This entry lists 11 crystals of space group P3m1 that contain tellurium together with their Debye temperature, lattice parameter a and longitudinal speed of sound, which I obtained from PBE calculations in the unnamed plane-wave code.

```
crystal,elastic Debye temperature (K),a (Å),longitudinal speed of sound (km/s)
CdHg2Te3,138.3,4.70,2.76
Cd3Te2Se,163.5,4.58,3.20
CdHgTeSe,147.4,4.54,2.93
MgZnCdTe3,181.4,4.54,3.41
ZnCd3Te2Se2,168.8,4.45,3.28
Mg6TeSe4S,245.1,4.28,4.52
Mg2Cd4TeS5,227.7,4.23,4.19
Mg3TeS2,274.4,4.20,4.94
Zn2Cd4TeS5,231.5,4.17,4.10
ZnBeTeSe,294.8,4.02,4.44
CaTiTeO2,320.7,3.66,5.02
```

Of all entries, CdHg2Te3 comes out with the largest lattice parameter a (4.70 Å), while CaTiTeO2 has the smallest (3.66 Å). There is a tendency for the Debye temperature to be lower in crystals whose lattice parameter a is larger, but it does not hold for every pair.

Cd3Te2Se does not fit this: its lattice parameter a is larger than that of CdHgTeSe (4.58 Å against 4.54 Å), yet its Debye temperature is higher (163.5 K against 147.4 K). Averaged over the 7 crystals that contain cadmium, the lattice parameter a is 4.46 Å. For the rest it is 4.04 Å.